**Work function and surface energy of films that contain nickel from calculation**

Here you find 9 films that contain nickel with their work function and surface energy, each calculated with r2SCAN in GPAW.

```
crystal          crystal structure   film  work function (eV)  surface energy (J/m²)
NiSe(10-10)              NiAs type  6.3 Å                 5.1                  0.457
NiCuSb2(10-10)               P-3m1  7.0 Å                 4.8                  0.701
InNiAg(11-20)                 P3m1  8.9 Å                 4.5                  0.918
TiNiSiGe(100)               Pmn2_1  5.8 Å                 4.5                  1.278
Al3NiCu(11-20)               P-3m1  4.1 Å                 4.7                  1.530
Ni3Sn(0001)               P6_3/mmc  8.4 Å                 4.8                  1.551
Ni2MoSi3(11-20)                R3m  7.5 Å                 4.7                  1.907
NiPtRu2(110)                  Pmmm  8.7 Å                 5.3                  2.114
NiW(110)                    P4/mmm  9.3 Å                 4.4                  2.978
```

In this table the surface energy does not follow the work function in any clear way. The surface energy is highest for NiW(110), at 2.978 J/m², and lowest for NiSe(10-10), at 0.457 J/m².